## Crystals that contain nitrogen: bulk modulus and elastic constant C11

This table summarises the bulk modulus and elastic constant C11 of 9 crystals that contain nitrogen. The values are not measured but were calculated with PET-OMAD-S in UPET.

```
crystal            bulk modulus (GPa)  C11 (GPa)
Sr3BiN (Pm-3m)                   49.0     107.96
GaIn4As4N (I-4m2)                66.0     117.67
Y2AlInN4 (P3m1)                 124.4     174.92
Y2AlGa2N5 (I-4m2)               147.6     267.06
ScInN2 (P-3m1)                  186.9     363.95
Ti2NbCN2 (I4mm)                 268.0     494.43
Nb4CN3 (P4/mmm)                 305.1     497.30
Ta2NbN3 (P-6m2)                 309.0     548.76
TaN (rock salt)                 373.6     729.15
```

The ranking by elastic constant C11 and the ranking by bulk modulus coincide for every crystal in the table.